## A worked example: maximum atomic spin moment and gap between filled and empty levels in point defects in crystals that contain oxygen

Each row of the table is one of 10 point defects in crystals that contain oxygen, and the columns give the maximum atomic spin moment and gap between filled and empty levels. These values were obtained by calculation with mBJ in VASP 6.6.1. Before these calculations, the crystal structures had been relaxed with a different method, PBEsol.

```
crystal	crystal structure	defect	max. spin moment of an atom (μB)	gap between filled and empty levels (eV)
KTaO3	cubic perovskite	Ti-doped, cell of 40 atoms	0.131	0.0
TiZnO3	R3c	25% Al	0.419	0.0
Ta2O5	Pbam	As-doped, cell of 28 atoms	0.487	2.6
La3YO6	Cm	16.7% N	0.554	1.9
GeO2	P4_2/mnm	Ge vacancy, cell of 23 atoms	0.644	0.0
GeC3O8	C2	6.25% N	0.671	3.7
TiO2	P4_2/mnm	Ti vacancy, cell of 23 atoms	0.707	0.3
ZrGePb2O6	I4mm	8.33% N	0.730	0.0
Zr2HfTiO8	Pm	H interstitial, cell of 25 atoms	0.803	0.6
TiNi2O4	spinel	12.5% Al	1.736	0.0
```

For gap between filled and empty levels and maximum atomic spin moment, this table shows no clear relation.